# Table of volume per atom, elastic constant C44, density of states near the Fermi level and density for crystals of space group Pm-3m

For 8 crystals of space group Pm-3m I give here the volume per atom, elastic constant C44, density of states near the Fermi level and density. The values come from my own calculations with r2SCAN, run in VASP.

| crystal | volume per atom (Å³) | C44 (GPa) | DOS within 0.2 eV of the Fermi level (states/eV per atom) | density (g/cm³) |
|---|---|---|---|---|
| S | 16.9 | 13.37 | 0.4 | 3.14 |
| Y3AlP4 | 21.8 | 44.40 | 0.1 | 3.97 |
| TlMo3N | 14.6 | 100.68 | 0.6 | 11.49 |
| TaO | 12.5 | 144.62 | 0.3 | 13.11 |
| Zr3TaC4 | 12.5 | 186.08 | 0.2 | 8.34 |
| Hf3VC4 | 11.7 | 188.19 | 0.3 | 11.29 |
| Ti3TaC4 | 10.4 | 200.63 | 0.2 | 7.41 |
| Hf3TaC4 | 12.0 | 205.05 | 0.2 | 13.18 |

The elastic constant C44 ranges from 13.37 GPa for S to 205.05 GPa for Hf3TaC4. Where one crystal has a higher elastic constant C44 than another, its volume per atom is usually smaller. The volume per atom of Y3AlP4 is larger than that of S (21.8 Å³ against 16.9 Å³), even though Y3AlP4 has the higher elastic constant C44 (44.40 GPa against 13.37 GPa). The elastic constant C44 changes direction along the series Ti3TaC4 200.63 GPa, Zr3TaC4 186.08 GPa, Hf3TaC4 205.05 GPa, in which only one element moves down its group.